**Debye temperature and volume per atom of crystals that contain antimony**

The table below lists the Debye temperature and volume per atom of 11 crystals that contain antimony. All values were calculated with PBEsol in VASP.

```
crystal                elastic Debye temperature (K)  volume per atom (Å³)
In2BiSb (P-4m2)                                  160                36.268
GaIn3Sb3P (Pm)                                   214                30.689
MnPtSb (half-Heusler)                            217                19.288
GdSb (rock salt)                                 227                29.401
VOsSb (half-Heusler)                             283                18.154
Mg2Cu2SnSb (P-4m2)                               331                19.388
MgNi2Sb (Heusler)                                341                14.168
Al3SbAsP (Cm)                                    370                23.957
Al2BSbP2 (P3m1)                                  478                19.764
BaTaSbO6 (F-43m)                                 562                13.929
B3SbAs2 (Imm2)                                   588                14.976
```

Of the crystals in the table, In2BiSb has the largest volume per atom, at 36.268 Å³, and BaTaSbO6 has the smallest volume per atom, at 13.929 Å³. Crystals with a higher Debye temperature mostly have a smaller volume per atom, although this is a tendency and not a strict rule. Al3SbAsP and MnPtSb go against this tendency. Al3SbAsP has the higher Debye temperature of the two (370 K against 217 K), but its volume per atom (23.957 Å³) is larger than that of MnPtSb (19.288 Å³). The volume per atom of GaIn3Sb3P is 30.689 Å³ and that of MnPtSb is 19.288 Å³, a clear difference, even though their Debye temperature is nearly the same (214 K and 217 K).